Computed density of states near the Fermi level and work function for sheets that contain tellurium

We calculated the density of states near the Fermi level and work function of 6 sheets that contain tellurium using optB88-vdW as implemented in VASP. The table below collects the values. The calculations started from structures that had already been relaxed with PBE+D3(BJ).

| crystal | form | DOS within 0.2 eV of the Fermi level (states/eV per atom) | work function (eV) |
|---|---|---|---|
| WMoTe4 | 4 layers | 0.3 | 4.65 |
| VPtTe2Se2 | 2 layers | 0.5 | 4.84 |
| WMoTe2S2 | single layer | 0.3 | 5.02 |
| Ge2P2Te | single layer | 0.4 | 5.14 |
| ZrTe2 | 4 layers | 0.3 | 5.11 |
| HfTeSe | turned 180°, Te over Te | 0.2 | 5.04 |

There was no obvious pattern connecting the work function to the density of states near the Fermi level in this set. The largest work function belonged to Ge2P2Te (5.14 eV), the smallest to WMoTe4 (4.65 eV).